## Calculated minimum direct gap, electron affinity and ionisation energy of films with (010) faces

Below are 7 films with (010) faces with their minimum direct gap, electron affinity and ionisation energy. All values are calculated, with r2SCAN in the unnamed code. Before the calculations, the crystal structures had been relaxed with PBE.

```
crystal	crystal structure	film	minimum direct gap (eV)	electron affinity (eV)	ionisation energy (eV)
ScAlIn2N4(010)	Cm	5.2 Å	1.0	3.788	4.804
AlGaInBSb4(010)	Cm	4.3 Å	1.4	3.968	5.278
K2Au2GeSe4(010)	Fddd	10.5 Å	1.8	3.594	5.331
Al3InSb2P2(010)	Cm	8.4 Å	1.6	4.048	5.426
Cd2HgTe2Se(010)	Imm2	6.9 Å	1.4	4.081	5.445
Al2AsP(010)	Cm	4.0 Å	2.5	3.660	6.085
Na3ScCl6(010)	P2_1/c	7.2 Å	4.1	3.268	7.372
```

In most pairs of crystals, the one with the larger minimum direct gap also has the higher ionisation energy. One deviation concerns K2Au2GeSe4(010) and Cd2HgTe2Se(010): with 1.8 eV against 1.4 eV, K2Au2GeSe4(010) has the larger minimum direct gap, yet its ionisation energy, 5.331 eV, is lower than the 5.445 eV of Cd2HgTe2Se(010). In this table the largest minimum direct gap belongs to Na3ScCl6(010), with 4.1 eV, and the smallest minimum direct gap to ScAlIn2N4(010), with 1.0 eV. A mean minimum direct gap of 1.3 eV is found for the 3 crystals that contain indium, against 2.4 eV for the remaining ones.